Crystals that contain indium: formation energy and density of states near the Fermi level

For 11 crystals that contain indium, the table gives formation energy and density of states near the Fermi level as calculated with PBEsol in VASP. The formula alone fixes the mean atomic mass, so it is not a result of the calculations.

```
crystal,structure,formation energy (eV/atom),DOS within 0.2 eV of the Fermi level (states/eV per atom),mean atomic mass (u)
LiInPtSn,F-43m,-0.47,0.27,108.9
Mg2InPO2,I4/mmm,-1.60,0.12,37.7
InCu2Au,P3m1,0.14,0.26,109.7
InPt2Sb,Pmn2_1,-0.43,0.29,156.7
InAu2HgSn,P-6m2,-0.14,0.38,165.6
In5As3N2,R3m,0.09,0.15,82.7
In4CuAu3,P2/m,-0.16,0.43,139.2
AlIn3As2N2,C2,-0.22,0.05,68.7
AlIn2As2N,Imm2,-0.16,0.09,70.1
InAuPtSn,P3m1,-0.39,0.42,156.4
ErYInCd,F-43m,-0.50,2.00,120.8
```

- The density of states near the Fermi level is highest for ErYInCd and lowest for AlIn3As2N2, at 2.00 states/eV per atom and 0.05 states/eV per atom.
- In most cases, the crystals with the higher density of states near the Fermi level also have the higher mean atomic mass.
- ErYInCd and InPt2Sb run against this: ErYInCd has the higher density of states near the Fermi level (2.00 states/eV per atom against 0.29 states/eV per atom), yet its mean atomic mass is lower (120.8 u against 156.7 u).